For 18 crystals of two elements, the volume per atom and formation energy were calculated with PBE+D3(BJ) using VASP, and the results are collected in the table below. Note on the mean atomic mass: it follows from the composition and is not an output of the calculations.

| crystal | structure | mean atomic mass (u) | volume per atom (Å³) | formation energy (eV/atom) |
|---|---|---|---|---|
| H2O | P4_2nm | 6.00 | 6.22 | -1.0427 |
| Li2C3 | C2/m | 9.98 | 9.15 | 0.2265 |
| SiP | Cmc2_1 | 29.53 | 19.62 | -0.1445 |
| P5Cl2 | R-3m | 32.25 | 17.99 | 0.0783 |
| TiCl3 | P6_3/mcm | 38.55 | 23.34 | -1.7045 |
| AsP3 | R-3m | 41.96 | 17.00 | 0.0144 |
| LiZn2 | P6/mmm | 45.90 | 14.16 | -0.1852 |
| Zn2N | R-3m | 48.26 | 12.12 | 0.3519 |
| ZnS | wurtzite | 48.72 | 19.47 | -0.8626 |
| SnS2 | P6_3/mmc | 60.94 | 22.09 | -0.2518 |
| RhSe2 | CdI2 type | 86.95 | 18.81 | -0.3887 |
| SnSe2 | P6_3mc | 92.22 | 25.52 | -0.3666 |
| GaTe | P6_3mc | 98.66 | 29.87 | -0.3032 |
| Sb10S3 | R-3m | 101.06 | 27.00 | -0.1113 |
| HgO | P3_221 | 108.29 | 16.94 | -0.3316 |
| PbO | P4/nmm | 111.60 | 20.23 | -1.1532 |
| ZrI4 | P2/c | 119.76 | 39.78 | -1.2531 |
| Hg3As2 | Pn-3m | 150.32 | 27.14 | 0.3753 |

Of the crystals listed, ZrI4 has the largest volume per atom (39.78 Å³) and H2O the smallest (6.22 Å³). The mean atomic mass and the volume per atom broadly move together: crystals with a higher mean atomic mass mostly show a larger volume per atom. Compare HgO with TiCl3: the former has the higher mean atomic mass, at 108.29 u against 38.55 u, but its volume per atom of 16.94 Å³ is smaller than the 23.34 Å³ of TiCl3. For the 3 entries that contain oxygen, the mean volume per atom comes to 14.46 Å³. For all other entries it is 21.54 Å³.